Here the calculated maximum atomic spin moment and density of states near the Fermi level are shown for 6 films with (100) faces. The values come from PW91 calculations carried out in SIESTA 5.4.2. The calculations start from structures that were relaxed earlier with PBEsol.

```
crystal         crystal structure    film  max. spin moment of an atom (μB)  DOS within 0.2 eV of the Fermi level (states/eV per atom)
Sr2HfRuO6(100)               I4/m   8.4 Å                             1.294                                                      0.178
FeMoSi2(100)                 P2_1  14.0 Å                             1.672                                                      0.778
VO2(100)                 P4_2/mnm   6.8 Å                             1.456                                                      0.375
KMnCoAs2(100)               I-4m2   5.7 Å                             3.370                                                      0.486
TiVO4(100)                P-42_1m   4.6 Å                             0.879                                                      0.334
FeNi3(100)                   Pmmn   8.0 Å                             2.918                                                      1.017
```

The two ends of the density of states near the Fermi level column are FeNi3(100), whose value of 1.017 states/eV per atom is the highest, and Sr2HfRuO6(100), whose value of 0.178 states/eV per atom is the lowest. In this table, a higher density of states near the Fermi level mostly goes along with a larger maximum atomic spin moment. KMnCoAs2(100) and FeMoSi2(100) are one counterexample. The density of states near the Fermi level of FeMoSi2(100) (0.778 states/eV per atom) is higher than that of KMnCoAs2(100) (0.486 states/eV per atom), but the maximum atomic spin moment of FeMoSi2(100) (1.672 μB) is smaller than that of KMnCoAs2(100) (3.370 μB). Among the crystals, 3 contain oxygen. Their mean density of states near the Fermi level is 0.296 states/eV per atom, compared with 0.760 states/eV per atom for the remaining ones.